### Results for crystals that contain zirconium: effective electron mass and band gap

Using SIESTA at the vdW-DF level, we calculated the effective electron mass and band gap of 6 crystals that contain zirconium. The table summarizes the results. The crystal structures were relaxed beforehand with PBE. The mean atomic mass requires no calculation, as the formula determines it.

```
crystal            electron mass (mₑ)  band gap (eV)  mean atomic mass (u)
Sr2ZrHfO6 (Amm2)                  0.6           3.60                  54.1
ZrHfSiGeO8 (Cm)                   1.0           3.57                  41.5
PbZrO3 (Amm2)                     0.4           2.84                  69.3
Sr2ZrSnO6 (Amm2)                  0.3           2.27                  48.1
ZrSn2Pb3O9 (Pmm2)                 0.4           1.35                  72.9
Sr2ZrPbO6 (Amm2)                  0.3           0.60                  57.0
```

The mean effective electron mass is 0.4 mₑ among the 3 crystals that contain lead and 0.6 mₑ among the others. A larger effective electron mass mostly goes with a larger band gap. The trend does not hold for ZrHfSiGeO8 and Sr2ZrHfO6. Although the effective electron mass of ZrHfSiGeO8 is larger (1.0 mₑ versus 0.6 mₑ), its band gap, 3.57 eV, is smaller than that of Sr2ZrHfO6, 3.60 eV.